Below are 19 crystals of space group Cm that contain nitrogen. The formation energy and shear modulus shown for them are PET-OMat-S results from UPET.

```
crystal	formation energy (eV/atom)	shear modulus (GPa)
Ga2In3N5	-0.15	71.18
SiGeSnN4	-0.18	135.28
Nb4C4N	-0.24	146.57
Ta2NbWMo2C3N3	-0.47	163.45
AlB5P2N4	-0.53	65.48
AlGa4InN6	-0.54	96.08
Al5InAs2N4	-0.56	44.28
TaNb3C2N2	-0.71	66.39
ScAl2B5N8	-0.89	114.75
Ta4Nb2N3	-0.92	114.36
Sc4In3N7	-0.97	110.59
Sc2Al2GaInN6	-1.06	67.95
Ti2Nb3CrN6	-1.13	108.93
YScGaN3	-1.18	62.14
Hf3Nb3C2N4	-1.23	145.54
Sc2AlGaN4	-1.23	120.63
Y3Al5N8	-1.32	53.39
ZrTi6C2N5	-1.53	165.30
ZrHf2Ti2N5	-1.78	135.96
```

Does the formation energy follow the shear modulus? In this table, not in any clear way. Nb4C4N and Hf3Nb3C2N4 almost match in shear modulus: 146.57 GPa against 145.54 GPa. In formation energy they differ clearly: -0.24 eV/atom against -1.23 eV/atom. In the table, Ga2In3N5 has the highest formation energy. That value is -0.15 eV/atom. At the other end sits ZrHf2Ti2N5, with -1.78 eV/atom. Look at the 3 crystals that contain titanium. On average their formation energy is -1.48 eV/atom. For the rest it is -0.76 eV/atom.